**Crystals with the spinel structure: calculated density and minimum optical phonon frequency**

The following table summarizes calculated density and minimum optical phonon frequency for 8 crystals with the spinel structure. The calculations employed SevenNet-0+D3(BJ) as implemented in SevenNet 0.13.0. The mean atomic mass is not a computed quantity but follows directly from the chemical formula.

```
crystal  density (g/cm³)  min. optical phonon at Γ (cm⁻¹)  mean atomic mass (u)
MgAl2S4            2.659                            119.2                    30
ZnAl2S4            3.318                            113.8                    35
Al2CdS4            3.618                             94.3                    42
Al2HgS4            4.674                             71.5                    55
Sc2CdO4            4.806                            117.1                    38
ZnGa2O4            6.013                            114.8                    38
HfZn2O4            7.503                            104.8                    53
Zn2PbO4            7.585                             89.8                    57
```

The minimum optical phonon frequency ranges from 71.5 cm⁻¹ for Al2HgS4 to 119.2 cm⁻¹ for MgAl2S4. The minimum optical phonon frequency generally runs counter to the mean atomic mass, being lower in crystals whose mean atomic mass is higher. A counterexample is given by Sc2CdO4 and ZnAl2S4. With a mean atomic mass of 38 u, Sc2CdO4 exceeds ZnAl2S4 (35 u) in this respect, but its minimum optical phonon frequency, 117.1 cm⁻¹, is higher than the 113.8 cm⁻¹ found for ZnAl2S4.